## Band gaps of crystals that contain nitrogen

For 10 crystals that contain nitrogen, we calculated the band gaps with rSCAN, using GPAW, and collect the results here. The structures had been relaxed beforehand with PBEsol. Mean atomic mass is set by the formula alone and is not a calculated quantity.

| crystal | band gap (eV) | mean atomic mass (u) |
|---|---|---|
| LiNO3 (R-3c) | 3.6 | 14 |
| AlN (zinc blende) | 4.0 | 20 |
| Ge3N4 (Fd-3m) | 2.6 | 39 |
| ZrTiN2 (R-3m) | 0.0 | 42 |
| GaN (zinc blende) | 2.4 | 42 |
| MgTiIn2N4 (P-6m2) | 0.7 | 45 |
| AlGa3In2N6 (P3m1) | 1.4 | 46 |
| ScInN2 (P-4m2) | 1.7 | 47 |
| Nb7MoN8 (P2/m) | 0.0 | 54 |
| TaNb2CN2 (P-6m2) | 0.0 | 68 |

Across the table, band gap and mean atomic mass mostly move in opposite directions, a larger band gap usually meaning a lower mean atomic mass. Compare ScInN2 and ZrTiN2: ScInN2 has the larger band gap, 1.7 eV against 0.0 eV, yet its mean atomic mass of 47 u is higher than the 42 u found for ZrTiN2.